## Nitrogen interstitials compared by maximum shift of a host atom and defect formation energy

Using SevenNet 0.13.0, the maximum shift of a host atom and defect formation energy of 11 nitrogen interstitials were calculated with SevenNet-l3i5. The results are set out in the table below.

```
crystal     crystal structure                                                                      defect  max. shift of a host atom (Å)  defect formation energy (eV)
Ti2N2O                 Cmc2_1                                            N interstitial, cell of 31 atoms                            0.8                          1.96
ZnSiN2                    R3m                                            N interstitial, cell of 29 atoms                            0.7                          2.28
ZrSi                     Cmcm                                            N interstitial, cell of 25 atoms                            0.1                         −0.26
ZrSi5N8                   I-4                                            N interstitial, cell of 29 atoms                            0.9                          2.33
MoB2                     R-3m                                            N interstitial, cell of 25 atoms                            0.3                          1.92
W2B                    I4/mcm                                            N interstitial, cell of 25 atoms                            0.4                          1.65
GaAl3N4                 Pm-3m                                            N interstitial, cell of 33 atoms                            0.6                          2.99
Al5Ni2               P6_3/mmc                                            N interstitial, cell of 29 atoms                            0.1                         −0.67
NbN                   WC type  N interstitial, −0.5% biaxial strain in the (0001) plane, cell of 37 atoms                            0.6                          5.35
AlGa3In4N8                P-4                                            N interstitial, cell of 33 atoms                            0.6                          2.84
TiSi2                    Fddd     N interstitial, −3% biaxial strain in the (010) plane, cell of 37 atoms                            0.4                          1.54
```

There is a tendency for maximum shift of a host atom and defect formation energy to go together: a larger maximum shift of a host atom generally comes with a higher defect formation energy. The tendency has exceptions. One is the N interstitial in Ti2N2O, which has a larger maximum shift of a host atom than the N interstitial in GaAl3N4 (0.8 Å against 0.6 Å) but a defect formation energy of 1.96 eV, lower than the 2.99 eV of the N interstitial in GaAl3N4.

A similar departure is seen with the N interstitial in ZrSi5N8 and the N interstitial in NbN. The maximum shift of a host atom of the N interstitial in ZrSi5N8 is larger than that of the N interstitial in NbN, 0.9 Å against 0.6 Å, but its defect formation energy, 2.33 eV, is lower than that of the N interstitial in NbN, which is 5.35 eV. Among the crystals listed, 6 contain nitrogen. Their maximum shift of a host atom averages 0.7 Å, compared with 0.3 Å for the others.